### Fermi velocity and density of states near the Fermi level across crystals that contain gallium

For 10 crystals that contain gallium, the Fermi velocity and density of states near the Fermi level were calculated with r2SCAN, using VASP. The results are collected in the table that follows. All structures entered the calculations already relaxed, the relaxation having been done with PBE.

\begin{tabular}{lrr}
\hline
crystal & mean Fermi velocity (×10⁵ m/s) & DOS within 0.2 eV of the Fermi level (states/eV per atom) \\
\hline
GaPb (R-3m) & 12.655 & 0.434 \\
GaCuO2 (R3m) & 1.705 & 0.362 \\
GaCuO2 (P3m1) & 1.745 & 0.330 \\
GaNiPtRe (F-43m) & 2.904 & 0.778 \\
GaAuS2 (C2/m) & 5.444 & 0.251 \\
Ga3Au (Fm-3m) & 11.457 & 0.329 \\
ScGa (CsCl type) & 4.489 & 0.421 \\
LuGaGe (P-6m2) & 6.411 & 0.273 \\
GaIr2Sb (P-6m2) & 7.792 & 0.374 \\
Ga2NiAg (Amm2) & 7.203 & 0.401 \\
\hline
\end{tabular}

Of all the entries, GaNiPtRe shows the highest density of states near the Fermi level and GaAuS2 the lowest: 0.778 states/eV per atom against 0.251 states/eV per atom. Within this set, Fermi velocity and density of states near the Fermi level vary without an evident link.